Computed band gaps, crystals that contain yttrium

GPAW 26.7.0 was used with PBEsol to calculate the band gaps of the 15 crystals that contain yttrium tabulated below. Before these calculations, all geometries had been optimised using r2SCAN. The mean atomic mass is not a calculated result. It follows directly from the chemical formula.

```
crystal	structure	band gap (eV)	mean atomic mass (u)
YSc2In2N5	Cmmm	0.59	47.85
YNb2V4Sn6	C222	0.00	91.60
Y5In3O12	P1	3.01	49.05
Li2YSbTe2Se2	P2/m	0.67	79.71
YTi2AgO6	I-42m	1.44	38.85
Ba2YNbO6	Fm-3m	2.98	55.25
YGa3Te4	I422	0.00	101.06
LuYAl2O6	R32	5.21	41.38
YPtSb	half-Heusler	0.24	135.25
YGaO3	R3c	3.75	41.33
YNbSi2O8	I-4m2	2.66	30.50
Li2YSbSe4	P2/m	1.07	67.55
YAlO3	P3m1	2.66	32.78
YV6Sn6	P6/mmm	0.00	85.14
Li2YSbTe3Se	Pm	1.02	85.79
```

The mean band gap is 3.10 eV for the 7 crystals that contain oxygen and 0.45 eV for those that do not. In most cases, the entries with a larger band gap are those with a lower mean atomic mass. The trend does not hold for Y5In3O12 and YTi2AgO6. Although Y5In3O12 has the larger band gap of the two (3.01 eV versus 1.44 eV), its mean atomic mass of 49.05 u is higher than that of YTi2AgO6 (38.85 u).